Here are 7 crystals of four elements with their formation energy, volume per atom and density. The values come from PBE calculations run in VASP 6.6.1. Mean atomic mass comes from the formula alone, not from the calculations.

| crystal | formation energy (eV/atom) | mean atomic mass (u) | volume per atom (Å³) | density (g/cm³) |
|---|---|---|---|---|
| Fe2CuAuBi2 (P-4m2) | 0.31 | 131.69 | 18.742 | 11.668 |
| KZn4BiO3 (P-6m2) | -0.89 | 61.96 | 19.407 | 5.301 |
| MgHgW2O8 (P2) | -1.96 | 60.05 | 12.516 | 7.966 |
| MgCd2Sn3O6 (P3m1) | -1.17 | 58.44 | 17.689 | 5.486 |
| Hf2SiGeO8 (Pm) | -2.72 | 48.81 | 10.772 | 7.524 |
| K3TaNb2O9 (P4mm) | -2.60 | 41.87 | 13.283 | 5.234 |
| Ti2InCN2 (Cm) | -0.60 | 41.76 | 11.089 | 6.254 |

On the whole, mean atomic mass goes up with volume per atom: where the volume per atom is larger, the mean atomic mass tends to be higher too. KZn4BiO3 and Fe2CuAuBi2 go against this. KZn4BiO3 has the larger volume per atom of the two (19.407 Å³ against 18.742 Å³), yet its mean atomic mass is lower: 61.96 u against 131.69 u. The volume per atom runs from 10.772 Å³ for Hf2SiGeO8 up to 19.407 Å³ for KZn4BiO3. One caveat: these calculations say nothing about whether every crystal here can be made, and some are known only on paper.